Listed below are the band gap, effective hole mass and volume per atom of 7 crystals of three elements, as calculated in SIESTA 5.4.2 with vdW-DF-cx.

```
crystal   structure  band gap (eV)  hole mass (mₑ)  volume per atom (Å³)
ScCu3Se3        R-3          0.955            0.32                 18.43
BaTiO3          R3m          2.236            1.15                 12.88
ZrGeO4       P2_1/c          2.696            1.11                 10.41
LiNbO2     P6_3/mmc          1.654            0.67                  9.59
Na5InSe4     P2_1/m          1.475            0.51                 26.67
Si3GeO8        Pmmm          3.402            1.24                  8.41
GaSBr          Pmmn          1.330            0.69                 22.43
```

Among these crystals, the effective hole mass is largest for Si3GeO8 (1.24 mₑ) and smallest for ScCu3Se3 (0.32 mₑ). The effective hole mass and the band gap tend to increase together: crystals with a larger effective hole mass mostly show a larger band gap. The tendency does not hold for BaTiO3 and ZrGeO4. The effective hole mass is 1.15 mₑ for BaTiO3 and 1.11 mₑ for ZrGeO4, but the band gap of BaTiO3, 2.236 eV, is smaller than the 2.696 eV of ZrGeO4. Averaged over the 4 crystals that contain oxygen, the effective hole mass is 1.04 mₑ. For the others, the mean is 0.51 mₑ.